**Linear thermal expansion coefficient at 300 K and elastic constant C44 of crystals of three elements**

This table reports calculated linear thermal expansion coefficient at 300 K and elastic constant C44 for 11 crystals of three elements. The calculations were made with r2SCAN in VASP 6.6.1.

| crystal | linear thermal expansion at 300 K (×10⁻⁶/K) | C44 (GPa) |
|---|---|---|
| GaBN2 (P-4m2) | 3.70 | 212.64 |
| AlGaRu2 (Heusler) | 8.61 | 133.68 |
| AlGaO3 (R3c) | 5.76 | 118.67 |
| Co3NiSi4 (R3) | 8.84 | 110.56 |
| Al6AsN5 (P31m) | 3.70 | 95.50 |
| IrSbS (P2_13) | 6.43 | 82.82 |
| BeSnP2 (I-42d) | 4.94 | 67.38 |
| Be2TeSe (I-42d) | 7.37 | 60.43 |
| BeSnAs2 (I-42d) | 5.83 | 56.69 |
| BeSnSb2 (I-42d) | 5.99 | 41.69 |
| AlIn4Sb5 (I-4m2) | 4.80 | 31.23 |

The linear thermal expansion coefficient at 300 K does not follow the elastic constant C44 in any evident way here.